This table holds calculated values of the density of states near the Fermi level and maximum atomic spin moment for 8 crystals of four elements, obtained with LAK in VASP 6.6.1. A relaxation with LDA provides the crystal structures used here.

| crystal | structure | DOS within 0.2 eV of the Fermi level (states/eV per atom) | max. spin moment of an atom (μB) |
|---|---|---|---|
| AlFeBi2O6 | I4/m | 0.464 | 0.9 |
| RbInCuN2 | P-4m2 | 0.136 | 0.4 |
| AlRuBi2O6 | I4/m | 0.405 | 0.8 |
| Sr2HfFeO6 | Fm-3m | 0.364 | 1.8 |
| Ba2TaFeO6 | P4/mmm | 0.089 | 4.1 |
| TiCrCN | P4/mmm | 0.214 | 2.4 |
| Mn6ZnGeC2 | P4/mmm | 0.578 | 3.1 |
| Mn6ZnAgN2 | P4/mmm | 0.360 | 3.5 |

In this table, the maximum atomic spin moment does not follow the density of states near the Fermi level in any clear way. The density of states near the Fermi level ranges from 0.089 states/eV per atom for Ba2TaFeO6 to 0.578 states/eV per atom for Mn6ZnGeC2. Whether every crystal in this list can be made remains open, since calculations like these do not address it. Some are known only on paper.